Density, electron–phonon coupling constant and c-axis phonon-limited resistivity at 300 K of crystals that contain ruthenium

The following table covers 16 crystals that contain ruthenium and gives their density, electron–phonon coupling constant and c-axis phonon-limited resistivity at 300 K as calculated with r2SCAN in the unnamed code. Unlike the other columns, the mean atomic mass follows from the formula rather than from the calculations.

| crystal | structure | density (g/cm³) | mean atomic mass (u) | electron–phonon coupling λ | c-axis phonon-limited resistivity at 300 K (μΩ cm) |
|---|---|---|---|---|---|
| Al3NiPtRu | P4mm | 9.185 | 72.6 | 0.31 | 15 |
| Hf2RuC | P6_3/mmc | 12.924 | 117.5 | 0.67 | 21 |
| Pt3Ru3W2 | P-6m2 | 17.911 | 157.0 | 0.38 | 22 |
| ZrRu2Si2 | I4/mmm | 7.482 | 69.9 | 0.42 | 14 |
| IrRuO4 | P-42_1m | 9.419 | 59.5 | 0.22 | 26 |
| Ru3W | P6_3/mmc | 14.395 | 121.8 | 0.89 | 19 |
| NbAlRu2 | P4/mmm | 9.166 | 80.5 | 0.28 | 26 |
| Ti3Ru2W | P4/mmm | 9.836 | 88.3 | 0.36 | 15 |
| Ru2SiGe | P4/mmm | 9.670 | 75.7 | 0.17 | 6 |
| Al3Ni2Ru | P4/mmm | 6.726 | 49.9 | 0.22 | 13 |
| Sc3Al3Ga2Ru | P-62m | 4.789 | 50.7 | 0.27 | 22 |
| IrRu | P4/nmm | 17.563 | 146.6 | 0.59 | 9 |
| Al2Ru3Mo3 | R32 | 9.229 | 80.6 | 0.80 | 43 |
| TiTaRu2 | P4/mmm | 11.901 | 107.7 | 0.76 | 36 |
| RhRu2 | CdI2 type | 12.410 | 101.7 | 0.63 | 14 |
| NbRuGe | P-6m2 | 9.615 | 88.9 | 0.73 | 22 |

A higher mean atomic mass usually goes with a larger electron–phonon coupling constant in this set. One exception is Pt3Ru3W2 compared with Al2Ru3Mo3. Its mean atomic mass is higher (157.0 u against 80.6 u), while its electron–phonon coupling constant is smaller (0.38 against 0.80). At 0.89, the electron–phonon coupling constant of Ru3W is the largest in the set. Ru2SiGe has the smallest, 0.17.